For this part of the report, 8 sheets that contain selenium were calculated with PBE+D3(BJ) in GPAW, and their layer spacing, density of states near the Fermi level and interlayer binding energy are given in the table.

| crystal | form | layer spacing (Å) | DOS within 0.2 eV of the Fermi level (states/eV per atom) | binding energy of the two layers (J/m²) |
|---|---|---|---|---|
| TiTeSe | turned 180°, Se over Te | 6.90 | 0.43 | 0.36 |
| TaSeS | parallel, Se over S | 6.66 | 0.80 | 0.38 |
| GeSe2 | parallel, Se over a deeper Se | 5.96 | 0.25 | 0.39 |
| NbSe2 | turned 180°, Se over Se | 6.75 | 0.89 | 0.40 |
| ZrTeSe | parallel, Se over Zr | 6.55 | 0.25 | 0.41 |
| HfTeSe | turned 180°, Te over Te | 6.47 | 0.22 | 0.42 |
| TaSe2 | turned 180°, Se over Ta | 6.37 | 0.80 | 0.53 |
| TiSe2 | parallel, Se over a deeper Se | 5.94 | 0.28 | 0.54 |

The highest interlayer binding energy in the table was found for TiSe2, at 0.54 J/m², while the lowest interlayer binding energy was that of TiTeSe, at 0.36 J/m². I found that a higher interlayer binding energy usually went together with a smaller layer spacing. The trend was broken by ZrTeSe and GeSe2: although the interlayer binding energy of ZrTeSe (0.41 J/m²) was higher than that of GeSe2 (0.39 J/m²), its layer spacing (6.55 Å) was larger than that of GeSe2 (5.96 Å).